For 11 crystals of space group P-3m1 that contain silver, the densities of states near the Fermi level were calculated at the PBEsol level using FLEUR MaX-R8.1. The results are collected in the following table. All structures had been relaxed with PBE before these calculations were made. The mean atomic mass column is derived from the formula of each crystal, not calculated.

```
crystal     DOS within 0.2 eV of the Fermi level (states/eV per atom)  mean atomic mass (u)
Ag2Pb3                                                           0.49                167.47
Ag2Sn3                                                           0.45                114.37
Ag2Bi3                                                           0.44                168.54
In3Ag2                                                           0.41                112.04
AgAuSn2                                                          0.39                135.56
LiAgSn2                                                          0.38                 88.06
NiAgSb2                                                          0.38                102.52
Al3Ag2                                                           0.34                 59.34
LiAg2                                                            0.29                 74.23
LiGa2AgSi2                                                       0.21                 51.74
AlAgTe2                                                          0.18                 97.51
```

Reading down the density of states near the Fermi level column, the highest value is that of Ag2Pb3, 0.49 states/eV per atom, and the lowest value is that of AlAgTe2, 0.18 states/eV per atom. A higher density of states near the Fermi level mostly goes with a higher mean atomic mass in this table.

The trend does not hold for every pair. Al3Ag2 has the higher density of states near the Fermi level (0.34 states/eV per atom against 0.18 states/eV per atom), yet its mean atomic mass is lower than that of AlAgTe2 (59.34 u against 97.51 u). The mean density of states near the Fermi level is 0.29 states/eV per atom over the 3 crystals that contain lithium and 0.39 states/eV per atom over the rest.